# Results for crystals of space group P-4: mean nearest-neighbour distance and elastic constant C33

We calculate the mean nearest-neighbour distance and elastic constant C33 of 6 crystals of space group P-4 with PET-MAD-S 1.6, using UPET 0.3.1, and collect the results in the table below.

| crystal | mean nearest-neighbour distance (Å) | C33 (GPa) |
|---|---|---|
| AlCuSeS | 2.3252 | 100.32 |
| InCuSeS | 2.3906 | 80.46 |
| GaCuSeS | 2.3331 | 95.83 |
| Pd8PI | 2.3849 | 132.70 |
| Ge3SnSe8 | 2.3859 | 38.30 |
| TlCuSeS | 2.4032 | 76.10 |

The elastic constant C33 and the mean nearest-neighbour distance tend to run in opposite directions: where the elastic constant C33 is higher, the mean nearest-neighbour distance is usually smaller. InCuSeS departs from this tendency. Its elastic constant C33 is higher than that of Ge3SnSe8 (80.46 GPa against 38.30 GPa), but its mean nearest-neighbour distance is larger (2.3906 Å against 2.3859 Å). The elastic constant C33 is highest for Pd8PI, at 132.70 GPa, and lowest for Ge3SnSe8, at 38.30 GPa.